This table contains 8 crystals of space group P-4m2 that contain sulfur together with their band gap, mean nearest-neighbour distance and density, each calculated with HSE06 as implemented in VASP 6.6.1.

```
crystal	band gap (eV)	mean nearest-neighbour distance (Å)	density (g/cm³)
HgPbS2	1.2	2.6554	6.38
AgGaS2	1.8	2.3645	4.65
ZrSnS4	1.8	2.5508	3.95
AlAgS2	2.7	2.3457	3.88
Al3CuAs2S2	2.3	2.3607	3.60
MgCdS2	3.2	2.4770	3.47
MgZnS2	3.8	2.3825	3.00
Mg2SeS	3.8	2.4903	2.72
```

In general, the density is lower where the band gap is larger. An exception is AlAgS2: its band gap is larger than that of Al3CuAs2S2 (2.7 eV against 2.3 eV), yet its density is higher (3.88 g/cm³ against 3.60 g/cm³).